### Table of density, volume per atom and band gap: crystals that contain magnesium

The table lists density, volume per atom and band gap for 10 crystals that contain magnesium. All values were calculated with rev-vdW-DF2 in CP2K.

```
crystal     structure  density (g/cm³)  volume per atom (Å³)  band gap (eV)
MgSiP2          I-42d             2.26                 21.00          1.412
MgSc        CsCl type             2.47                 23.28          0.000
Mg3As2          Pn-3m             3.01                 24.59          0.159
SrMgSe2        P4/mmm             4.15                 26.97          0.602
LuMg3      Cu3Au type             4.23                 24.35          0.000
Mg3ZnSe4         R-3m             4.53                 20.81          0.675
Mg3Cd3As4       P-43m             4.58                 25.72          0.000
Mg2ZnAg       Heusler             5.05                 18.24          0.000
BaMg2Bi2        P-3m1             5.62                 35.70          0.345
LiMgPd2       Heusler             6.86                 14.76          0.000
```

Across these crystals, volume per atom does not follow band gap in any clear way. The volume per atom ranges from 14.76 Å³ for LiMgPd2 to 35.70 Å³ for BaMg2Bi2.